The table lists mean nearest-neighbour distances for 13 crystals that contain aluminium, calculated at the PBEsol level with VASP 6.6.1. The mean atomic mass is not a calculated result but follows from the formula.

```
crystal             mean nearest-neighbour distance (Å)  mean atomic mass (u)
AlAu2BiO4 (P-3m1)                                 2.052                 86.74
Al4Ir15 (P4/mmm)                                  2.661                157.43
TaAlCo2 (P4/mmm)                                  2.500                 81.45
Al2Ga5InAs8 (Cm)                                  2.461                 69.80
Al2CuRu3 (P-3m1)                                  2.542                 70.12
AlGaRu (Fdd2)                                     2.558                 65.92
AlGa9In2N12 (P31m)                                1.946                 43.84
GaAlN2 (P-6m2)                                    1.908                 31.18
ScAl2InN4 (I-4m2)                                 2.033                 33.72
AlCoO3 (R-3)                                      1.863                 26.78
AlInCu2O4 (P-6m2)                                 1.894                 41.61
ScAlBi2O6 (P4/mmm)                                2.061                 58.59
Al3In5As4P4 (Cm)                                  2.474                 67.41
```

Among these crystals, the largest mean nearest-neighbour distance belongs to Al4Ir15 and the smallest mean nearest-neighbour distance to AlCoO3. A larger mean nearest-neighbour distance generally goes with a higher mean atomic mass across these crystals. AlGaRu and AlAu2BiO4 go against this tendency: AlGaRu has the larger mean nearest-neighbour distance (2.558 Å against 2.052 Å), yet its mean atomic mass is lower (65.92 u against 86.74 u). Similar mean nearest-neighbour distances (2.052 Å for AlAu2BiO4, 2.033 Å for ScAl2InN4) come here with clearly different mean atomic masses, 86.74 u and 33.72 u.